**Films with (10-10) faces: band gap and electron affinity**

This table covers 9 films with (10-10) faces. The band gap and electron affinity shown for each were calculated with PBEsol+D3(BJ), with GPAW as the code. We took structures that had already been relaxed with PBEsol.

```
crystal                crystal structure                     film  band gap (eV)  electron affinity (eV)
Ga3Sb2P(10-10)                         –   11 Å, P at the surface           0.43                    4.48
MgO(10-10)                      wurtzite                   11.4 Å           2.78                    2.72
GaN(10-10)                      wurtzite                   11.0 Å           1.71                    4.07
Ga3Sb2As(10-10)                        –  11 Å, As at the surface           0.64                    4.11
GaSb(10-10)                            –  11 Å, Sb at the surface           0.46                    3.93
SiC(10-10)                        P6_3mc         10.7 Å, H-capped           2.53                    2.35
GaInO3(10-10)                   P6_3/mmc                    8.6 Å           1.11                    5.11
ZnBe3Cd2Te3Se3(10-10)               P31m                   12.2 Å           1.76                    3.71
AlAs(10-10)                     wurtzite                   10.4 Å           1.51                    3.77
```

Of all the crystals listed, GaInO3(10-10) has the largest electron affinity at 5.11 eV, while SiC(10-10) has the smallest at 2.35 eV. Crystals with a larger band gap tend to have a smaller electron affinity, though not in every case. The trend does not hold for GaInO3(10-10) and GaSb(10-10). The band gap is 1.11 eV for GaInO3(10-10) and 0.46 eV for GaSb(10-10), while the electron affinity is 5.11 eV for GaInO3(10-10), which is larger than the 3.93 eV of GaSb(10-10). If we take only the 5 crystals that contain gallium, the mean electron affinity is 4.34 eV. For the rest it is 3.14 eV.